# Mean nearest-neighbour distance, interlayer binding energy and layer spacing calculated for sheets that contain tellurium

The table below gives the mean nearest-neighbour distance, interlayer binding energy and layer spacing for 8 sheets that contain tellurium. All values were obtained from SevenNet-l3i5+D3(BJ) calculations carried out in SevenNet 0.13.0.

| crystal | form | mean nearest-neighbour distance (Å) | binding energy of the two layers (J/m²) | layer spacing (Å) |
|---|---|---|---|---|
| MoTeSe | parallel, Se over a hollow | 2.603 | 0.5853 | 6.583 |
| Bi2Te3 | turned 180°, Te over a deeper Te | 3.097 | 0.4010 | 10.411 |
| Bi2TeSe2 | turned 180°, Se over Te | 2.944 | 0.3582 | 10.034 |
| BiSbTe2Se | parallel, Te over Sb | 3.010 | 0.3480 | 10.282 |
| Sb2TeSe2 | turned 180°, Se over Te | 2.904 | 0.2128 | 10.810 |
| Sb2Te2Se | turned 180°, Te over Se | 2.944 | 0.2096 | 11.133 |
| GaInTe2 | turned 180°, Te over Te | 2.698 | 0.1753 | 9.442 |
| In2TeSe | parallel, Se over Te | 2.760 | 0.1584 | 9.552 |

Of all entries, the layer spacing is largest for Sb2Te2Se, at 11.133 Å, and smallest for MoTeSe, at 6.583 Å. In general, the layer spacing increases with the mean nearest-neighbour distance, so that a larger mean nearest-neighbour distance mostly goes along with a larger layer spacing. For Bi2Te3 and Sb2Te2Se the trend is reversed: Bi2Te3 has the larger mean nearest-neighbour distance of the two (3.097 Å against 2.944 Å), while its layer spacing is smaller (10.411 Å against 11.133 Å). A mean layer spacing of 10.742 Å is found for the 3 crystals that contain antimony, and one of 9.204 Å for all others.